# The Fermi velocity and degree of spin polarisation near the Fermi level of crystals that contain indium, as calculated

The following table holds calculated values of the Fermi velocity and degree of spin polarisation near the Fermi level for 12 crystals that contain indium. The calculations were done with PBEsol in Quantum ESPRESSO.

\begin{tabular}{lrr}
\hline
crystal & mean Fermi velocity (×10⁵ m/s) & degree of spin polarisation (\%) \\
\hline
InCoNiCu (F-43m) & 2.07 & 69 \\
InCo (R-3m) & 3.25 & 59 \\
CrInCuRu (P4mm) & 2.18 & 49 \\
InNi3 (Pmmm) & 2.30 & 35 \\
CrInFeCu (P4mm) & 1.94 & 34 \\
MnInNi2 (Heusler) & 4.60 & 33 \\
InCo (CsCl type) & 3.17 & 32 \\
MnInNiAu (F-43m) & 5.88 & 29 \\
MnInNiPt (F-43m) & 5.44 & 29 \\
MnInNiPd (F-43m) & 5.72 & 28 \\
MnInNiIr (F-43m) & 3.98 & 25 \\
In2CoCu (P4/mmm) & 5.79 & 18 \\
\hline
\end{tabular}

The degree of spin polarisation near the Fermi level and the Fermi velocity broadly run in opposite directions: the crystals with a higher degree of spin polarisation near the Fermi level mostly have a lower Fermi velocity. Against this tendency, InCo (R-3m) has a higher degree of spin polarisation near the Fermi level than CrInFeCu (59 % against 34 %) and still a higher Fermi velocity (3.25 ×10⁵ m/s against 1.94 ×10⁵ m/s). Whether all of these crystals can actually be made is not shown by such calculations, and some exist only on paper.